This entry collects the surface energy and work function of 6 films that contain ruthenium. All values come from PBEsol calculations run in GPAW.

```
crystal,crystal structure,film,surface energy (J/m²),work function (eV)
TiCuRu2(110),P4/mmm,6.5 Å,2.3,4.83
NbAlCoRu(110),P4mm,8.7 Å,2.0,4.56
RhRu(11-20),R-3m,4.0 Å,3.0,4.55
ZrRuAs(10-10),P-62m,11.3 Å,2.3,3.71
NiRuSiGe(001),P2_1,9.4 Å,1.9,4.78
IrRuSi4(11-20),R-3m,5.7 Å,1.6,4.84
```

The largest work function in the set belongs to IrRuSi4(11-20) (4.84 eV), and the smallest belongs to ZrRuAs(10-10) (3.71 eV). The work function and the surface energy largely move against each other, and a lower surface energy is found mostly among the crystals whose work function is larger. Not every pair follows it, however. For TiCuRu2(110) the work function is 4.83 eV and for NbAlCoRu(110) it is 4.56 eV, so TiCuRu2(110) has the larger work function, but its surface energy of 2.3 J/m² is higher than the 2.0 J/m² found for NbAlCoRu(110). Although TiCuRu2(110) and IrRuSi4(11-20) are almost equal in work function (4.83 eV and 4.84 eV), they differ markedly in surface energy (2.3 J/m² and 1.6 J/m²).